Films with (100) faces, with calculated work function and density of states near the Fermi level

Calculations with PBE in Quantum ESPRESSO gave the work function and density of states near the Fermi level shown here. The table contains 14 films with (100) faces.

```
crystal,crystal structure,film,work function (eV),DOS within 0.2 eV of the Fermi level (states/eV per atom)
NiSi(100),–,"8 Å, Si at the surface",4.84,0.550
TiPtSi2(100),Pmn2_1,5.3 Å,4.45,0.959
VWC(100),Pmn2_1,4.4 Å,4.18,1.153
TiSi2(100),Fddd,8.4 Å,3.95,0.642
Pt2SiGe(100),Pmn2_1,7.3 Å,4.74,0.434
Y3AgAu(100),–,"8 Å, Au at the surface",3.38,1.355
LaNiBN(100),P4/nmm,5.6 Å,2.94,0.524
CoIrRu(100),Imm2,5.4 Å,4.74,1.551
NbWMo(100),Fmm2,4.8 Å,3.85,1.446
BaAl4(100),–,"9 Å, Al at the surface",3.47,0.506
Ag3Sn(100),Pmmn,12.2 Å,4.41,0.286
VReSi4(100),C2/m,7.7 Å,4.47,0.685
YB4(100),P4/mbm,3.5 Å,3.52,0.325
Ga2SnPb(100),–,"11 Å, Pb at the surface",3.88,0.558
```

In this table, the work function does not follow the density of states near the Fermi level in any clear way. The work function ranges from 2.94 eV for LaNiBN(100) to 4.84 eV for NiSi(100).